For 6 crystals of space group R-3, density, lattice parameter a, maximum atomic spin moment and effective hole mass were computed with the unnamed plane-wave code at the rVV10 level and are collected below.

```
crystal    density (g/cm³)  a (Å)  max. spin moment of an atom (μB)  hole mass (mₑ)
MnSbS3                4.28  6.438                             2.530             1.0
Ag2ReCl6              4.86  6.563                             1.741             1.7
La2MnCdO6             6.73  5.851                             2.525             3.1
Na2ReCl6              3.39  6.694                             1.786             1.8
Cu2ReCl6              4.44  6.261                             1.665             1.9
Li2ReCl6              3.56  6.242                             1.772             2.1
```

Where the effective hole mass is larger, the lattice parameter a is usually smaller. For Na2ReCl6 and MnSbS3, the trend is reversed: 1.8 mₑ against 1.0 mₑ in effective hole mass, but 6.694 Å against 6.438 Å in lattice parameter a, so the lattice parameter a of Na2ReCl6 is larger. Across the set, lattice parameter a spans 5.851 Å (La2MnCdO6) to 6.694 Å (Na2ReCl6).